**Surface energy, work function and mean nearest-neighbour distance for a set of films that contain lead**

Listed below are 9 films that contain lead, each with its surface energy, work function and mean nearest-neighbour distance, all calculated with PBE as implemented in the unnamed code.

| crystal | crystal structure | film | surface energy (J/m²) | work function (eV) | mean nearest-neighbour distance (Å) |
|---|---|---|---|---|---|
| Si9Pb(11-20) | R3m | 7.9 Å | 1.12 | 4.559 | 2.378 |
| TaPbS2(11-20) | P6_3/mmc | 8.4 Å | 1.04 | 3.961 | 2.547 |
| SiGe2Pb3C6(10-10) | P31m | 10.4 Å | 0.99 | 4.729 | 2.000 |
| GaHg2PtPb2(11-20) | R-3m | 4.7 Å | 0.33 | 3.813 | 2.757 |
| PbBi(110) | P4/mmm | 10.0 Å | 0.32 | 3.677 | 3.387 |
| ZnPb(110) | CsCl type | 10.4 Å | 0.30 | 3.940 | 3.097 |
| Si3Sn2Pb3(11-20) | P3m1 | 4.4 Å | 0.25 | 4.038 | 2.638 |
| NiPb3P4(100) | I-42m | 14.8 Å | 0.23 | 4.232 | 2.386 |
| GePb2(100) | I-4m2 | 4.7 Å | 0.18 | 3.854 | 2.972 |

The table shows a broad inverse tendency: where the mean nearest-neighbour distance is larger, the work function is usually smaller. One departure concerns ZnPb(110) and GaHg2PtPb2(11-20). With a mean nearest-neighbour distance of 3.097 Å, ZnPb(110) exceeds GaHg2PtPb2(11-20) (2.757 Å), while its work function, at 3.940 eV, is larger than that of GaHg2PtPb2(11-20), at 3.813 eV. At the extremes of the table are PbBi(110), whose mean nearest-neighbour distance of 3.387 Å is the largest mean nearest-neighbour distance listed, and SiGe2Pb3C6(10-10), whose mean nearest-neighbour distance of 2.000 Å is the smallest mean nearest-neighbour distance.